### Crystals that contain selenium: density and shear modulus

This table lists the density and shear modulus of 14 crystals that contain selenium, calculated with PBEsol in VASP.

```
crystal      structure  density (g/cm³)  shear modulus (GPa)
LiTaSe2       P6_3/mmc             8.18                52.81
Zn2BeSe2S         Imm2             4.69                36.07
SnPb4Se3S2        R-3m             7.71                31.64
Zn6Se5S           P31m             5.18                28.71
Zn3HgSe2S2        Pmm2             5.77                25.46
Cu2ZnSnSe4       I-42m             5.73                24.98
MgBeSe2           P3m1             3.72                23.17
Mg2Zn3Se2S3        R3m             3.80                22.70
Ga2HgSe4           I-4             6.14                20.26
Cd5HgSe3S3        P3m1             5.70                16.01
LiCdAgSiSe4        I-4             4.90                15.22
Mg4Te2SeS         Pmm2             3.37                13.62
Na4Mg2SeS3        Fmm2             2.07                12.48
Na3CaYSe4        P-43m             3.13                 9.34
```

As a tendency, the density is higher for crystals whose shear modulus is higher. Zn2BeSe2S and Ga2HgSe4 run against the tendency: with a shear modulus of 36.07 GPa against 20.26 GPa, Zn2BeSe2S has the higher shear modulus, whereas its density, 4.69 g/cm³ against 6.14 g/cm³, is lower.